# Work function and density of states near the Fermi level of films that contain cadmium

So what we're looking at is work function and density of states near the Fermi level for 10 films that contain cadmium, all calculated with PBE in GPAW 26.7.0. Just so it's clear, the relaxation of the structures was done earlier, with PBEsol.

| crystal | crystal structure | film | work function (eV) | DOS within 0.2 eV of the Fermi level (states/eV per atom) |
|---|---|---|---|---|
| Sr5Al3Ga5Cd2(11-20) | – | 11 Å, Cd at the surface | 3.6 | 0.721 |
| Zn2Al10Cd3(100) | – | 7 Å, Zn at the surface | 4.1 | 0.398 |
| Li2Al10Cd3(100) | – | 7 Å, Li at the surface | 3.7 | 0.440 |
| CdSe(110) | rock salt | 9.9 Å | 4.8 | 0.202 |
| Mg2Al3CdCu2(001) | – | 14 Å, Cd at the surface | 4.0 | 0.401 |
| La2MnGa3Cd3(111) | – | 10 Å, Cd at the surface | 3.8 | 0.976 |
| Mg2Al10Cd3(100) | – | 7 Å, Mg at the surface | 3.6 | 0.407 |
| Sr3CaCd2P3Br3(110) | – | 9 Å, Cd at the surface | 3.9 | 0.332 |
| Li2CdAg(110) | – | 9 Å, Ag at the surface | 3.8 | 0.535 |
| CdSnS2(110) | P4/mmm | 11.1 Å | 4.1 | 0.153 |

There's a tendency here in the other direction. Where the work function is larger, the density of states near the Fermi level is usually lower. Not every crystal fits, though. La2MnGa3Cd3(111) has a work function of 3.8 eV against 3.6 eV for Mg2Al10Cd3(100), but its density of states near the Fermi level, at 0.976 states/eV per atom, is higher than the 0.407 states/eV per atom of Mg2Al10Cd3(100).